Formation energy, maximum atomic spin moment, density and volume per atom computed for a set of crystals of space group C2/m

The table lists formation energy, maximum atomic spin moment, density and volume per atom for 8 crystals of space group C2/m, calculated with HSE06 in VASP 6.6.1.

```
crystal    formation energy (eV/atom)  max. spin moment of an atom (μB)  density (g/cm³)  volume per atom (Å³)
Ca2LuRuO6                      -2.569                             2.211            5.941                 12.64
Sr2ScRuO6                      -2.631                             2.163            5.489                 12.62
Ca2LaRuO6                      -2.475                             2.232            4.999                 13.82
MgVSe2                         -1.386                             2.640            4.920                 19.67
Ca2YRuO6                       -2.576                             2.218            4.734                 12.84
MgVO2                          -2.703                             2.567            4.635                  9.61
Ca2ScRuO6                      -2.615                             2.187            4.492                 11.91
MgVS2                          -1.564                             2.600            3.424                 16.90
```

- In most pairs of crystals, the one with the higher formation energy also has the larger volume per atom.
- The tendency does not hold for Ca2LuRuO6 and Ca2YRuO6. Although the formation energy of Ca2LuRuO6 is higher (-2.569 eV/atom compared with -2.576 eV/atom), its volume per atom of 12.64 Å³ is smaller than the 12.84 Å³ of Ca2YRuO6.
- A steady increase in volume per atom appears in the series MgVO2 9.61 Å³, MgVS2 16.90 Å³, MgVSe2 19.67 Å³, in which only one element changes, each time to the next member of its group.